Using SevenNet 0.13.0 with SevenNet-l3i5+D3(BJ), we computed distance to the site's neighbours and change in volume per atom for 15 point defects in crystals that contain chlorine. The values follow.

```
crystal	crystal structure	defect	mean distance to neighbours (Å)	change in volume (%)
Y4AsClO4	P2/m	12.5% N	2.2704	0.6
LiBiCl6	R-3	Ni-doped, cell of 32 atoms	2.3520	-1.9
HfTiCl8	P2	Se-doped, cell of 30 atoms	2.5346	-0.5
BeCl2	Ibam	25% Te	2.3647	13.9
Zn2NCl	P3m1	11.1% C, +2% biaxial strain in the (0001) plane	2.0802	0.9
LaClO	P4/nmm	F-doped, cell of 24 atoms	2.4865	1.0
K2NaCl3	P-3m1	Ba-doped, cell of 24 atoms	3.0592	0.5
K4NaCl5	R-3m	I-doped, cell of 30 atoms	3.3208	2.6
LiAg3Cl4	P-43m	16.7% Mg	2.3825	0.9
Cs4ZnCl6	Im-3m	S-doped, cell of 33 atoms	2.3014	-0.1
MgCl2	CdI2 type	Au-doped, cell of 27 atoms	2.6066	1.4
CaCl2	R-3m	Br-doped, cell of 48 atoms	2.8865	0.7
Cd2PCl	P3m1	5.56% Bi	2.6650	0.9
HfNCl	R-3m	12.5% O, +1.6% biaxial strain in the (0001) plane	2.3641	-0.5
AlClO	Pmmn	F-doped, cell of 24 atoms	2.1990	2.0
```

In this set, the change in volume per atom does not follow the distance to the site's neighbours in any clear way.